I ran rev-vdW-DF2 calculations in Quantum ESPRESSO for 8 crystals that contain silicon, and the table gives the resulting bulk modulus and density.

\begin{tabular}{lrr}
\hline
crystal & bulk modulus (GPa) & density (g/cm³) \\
\hline
SiSe2 (I-42d) & 25.2 & 4.00 \\
SiGeBi2Te6 (P31m) & 22.0 & 6.30 \\
SiS2 (Ibam) & 17.7 & 2.10 \\
Si3SnO6 (R3) & 52.9 & 3.76 \\
AlSiTe (R-3m) & 32.0 & 3.70 \\
SiSe2 (CdI2 type) & 38.4 & 4.72 \\
AlSiSe (R-3m) & 36.4 & 3.13 \\
SiH (P-3m1) & 24.0 & 1.48 \\
\hline
\end{tabular}

I could not see any clear link between the bulk modulus and the density in these results. In terms of density, SiGeBi2Te6 was at the top with 6.30 g/cm³ and SiH at the bottom with 1.48 g/cm³.